With PBEsol in VASP, the mean nearest-neighbour distance and density were calculated for 11 crystals that contain nitrogen. The results are listed in the table.

```
crystal    structure  mean nearest-neighbour distance (Å)  density (g/cm³)
HgSiN2           R3m                                1.852            8.609
Zn3MoN4           Pm                                1.881            5.895
Sc2CoGeN4      P-6m2                                1.980            4.814
Co2IN          P-4m2                                2.014            7.053
KBeN            Cmce                                2.046            2.546
TiInCo2N      P4/mmm                                2.117            8.092
NbMo3N4        P-3m1                                2.168            9.077
Sc2GaN3         Immm                                2.169            5.226
HfMoN2          P3m1                                2.210           11.741
Mg3AsN         Pm-3m                                2.277            3.615
CaMg2SbN      P4/mmm                                2.410            4.067
```

No clear tendency links the mean nearest-neighbour distance to the density in these data.